# Crystals that contain platinum: computed density of states near the Fermi level, mean nearest-neighbour distance and density

Below are the density of states near the Fermi level, mean nearest-neighbour distance and density of 14 crystals that contain platinum. These were computed, not measured. We used LDA as run in VASP. The mean atomic mass was not a result of the calculations. It followed from the formula. LDA tends to underestimate volumes a little. The densities are then a little too high.

\begin{tabular}{lrrrrr}
\hline
crystal & structure & DOS within 0.2 eV of the Fermi level (states/eV per atom) & mean atomic mass (u) & mean nearest-neighbour distance (Å) & density (g/cm³) \\
\hline
CeInPt & P-62m & 1.5 & 150.01 & 2.8556 & 11.63 \\
HgPtPb & Imma & 0.4 & 200.96 & 2.7986 & 15.66 \\
Sc4ZnPt & C2/m & 1.5 & 73.38 & 2.7778 & 6.32 \\
YGaPt & P-62m & 0.7 & 117.90 & 2.7287 & 10.52 \\
PtTe2 & CdI2 type & 0.4 & 150.09 & 2.6861 & 10.46 \\
PtSnSe4 & P-3m1 & 0.2 & 104.95 & 2.6097 & 7.98 \\
Ga2Pt & antifluorite & 0.4 & 111.51 & 2.5459 & 10.93 \\
AlCuPt & P3m1 & 0.4 & 95.20 & 2.5228 & 11.66 \\
PtSi & Pmma & 0.3 & 111.58 & 2.5103 & 13.08 \\
PdPtSiGe & Pmn2\_1 & 0.2 & 100.55 & 2.4365 & 10.99 \\
Cu3PtAs2 & P-4m2 & 0.4 & 89.26 & 2.4354 & 10.40 \\
NiPdPt2Si4 & Pm & 0.3 & 83.45 & 2.3582 & 9.99 \\
Ni3PtSi3Ge & Pm & 0.3 & 66.01 & 2.3055 & 8.60 \\
Ni2PdPtSi2 & P3m1 & 0.4 & 79.18 & 2.3013 & 10.28 \\
\hline
\end{tabular}

CeInPt had the largest mean nearest-neighbour distance in the table, 2.8556 Å. Ni2PdPtSi2 had the smallest, 2.3013 Å. Mean nearest-neighbour distance and mean atomic mass tended to rise together. A larger mean nearest-neighbour distance usually came with a higher mean atomic mass. Compare Sc4ZnPt with PtSi. The mean nearest-neighbour distance of Sc4ZnPt was 2.7778 Å, that of PtSi was 2.5103 Å. The mean atomic mass came to 73.38 u and 111.58 u. So the mean atomic mass of Sc4ZnPt was lower, against the tendency.